Density and lattice parameter c of crystals of the NiAs type: calculated values

Calculations with PBEsol in VASP 6.6.1 gave the density and lattice parameter c shown below for 13 crystals of the NiAs type.

```
crystal  density (g/cm³)   c (Å)
CuIr               16.32  8.4955
CoRh               10.96  8.3133
LaAs                6.02  7.5064
YSb                 5.92  7.4143
ScTe                5.82  6.9454
TiGe                5.76  6.4224
GaP                 5.02  6.0585
SnC                 7.83  5.7851
ScN                 4.24  5.4744
MoSb                8.66  5.1941
MgO                 3.53  5.1087
NiGe                8.01  4.8668
CdRh                9.18  4.8261
```

The data give no clear link between the density and the lattice parameter c. The density is highest for CuIr, at 16.32 g/cm³, and lowest for MgO, at 3.53 g/cm³.